## Crystals of space group P-4m2: calculated density and band gap

The table lists the density and band gap of 7 crystals of space group P-4m2, calculated with WC in SIESTA. Mean atomic masses are taken from the formulas, while all other values are calculated.

```
crystal,density (g/cm³),band gap (eV),mean atomic mass (u)
ZrHfO4,8.377,4.14,56
LuTaO4,10.520,1.99,70
MgPbS2,4.252,0.95,74
Cu3AuAs2,9.716,0.00,90
CuAgI2,5.936,1.25,106
In2SbAs,5.550,0.00,107
Hg2SeS,7.633,0.00,128
```

Most crystals with a higher mean atomic mass show a smaller band gap, although the pattern is not strict. CuAgI2 has a higher mean atomic mass than MgPbS2 (106 u against 74 u), yet its band gap is larger: 1.25 eV against 0.95 eV.

With WC, calculated band gaps usually come out smaller than measured values.